Table of band gap and density for crystals that contain cadmium

The band gap and density given here for 16 crystals that contain cadmium are results of WC calculations carried out with Quantum ESPRESSO. Unlike the other values, the mean atomic mass is obtained from the formula alone.

```
crystal                   band gap (eV)  density (g/cm³)  mean atomic mass (u)
CdHg3S4 (Pm-3m)                    0.00              8.6                105.30
CdO (zinc blende)                  0.00              6.5                 64.20
CdF2 (fluorite)                    2.87              6.4                 50.14
Cd2HgTe2S (Imm2)                   0.00              6.3                118.78
MgZn2Cd3O6 (P31m)                  0.22              5.8                 49.02
CdTe (wurtzite)                    0.65              5.8                120.00
Zn3CdO4 (Amm2)                     0.23              5.8                 46.57
CdSe (zinc blende)                 0.41              5.6                 95.69
CaCd3F8 (Pm-3m)                    3.46              5.6                 44.11
Zn3CdSe4 (P3m1)                    0.74              5.5                 78.05
Cd3TeS2 (P3m1)                     0.00              5.3                 88.16
CdAl2O4 (spinel)                   2.65              5.2                 32.91
ZnCdSeS (P3m1)                     0.60              5.1                 72.21
CdZnS2 (Pmn2_1)                    1.34              4.6                 60.48
MgSc4CdO8 (F-43m)                  3.54              4.3                 31.75
KCdF3 (cubic perovskite)           2.89              4.1                 41.70
```

The 3 crystals that contain fluorine have a mean band gap of 3.07 eV, the others one of 0.80 eV. Crystals with a higher mean atomic mass tend to have a smaller band gap. This does not hold for CdTe and CdO. The mean atomic mass of CdTe is higher, 120.00 u against 64.20 u, while its band gap is larger, 0.65 eV against 0.00 eV. Zn3CdSe4 and MgZn2Cd3O6 also run counter to the tendency, since for Zn3CdSe4 a higher mean atomic mass (78.05 u vs. 49.02 u for MgZn2Cd3O6) is accompanied by a larger band gap (0.74 eV vs. 0.22 eV for MgZn2Cd3O6).

The band gaps from WC are, as a rule, smaller than measured band gaps.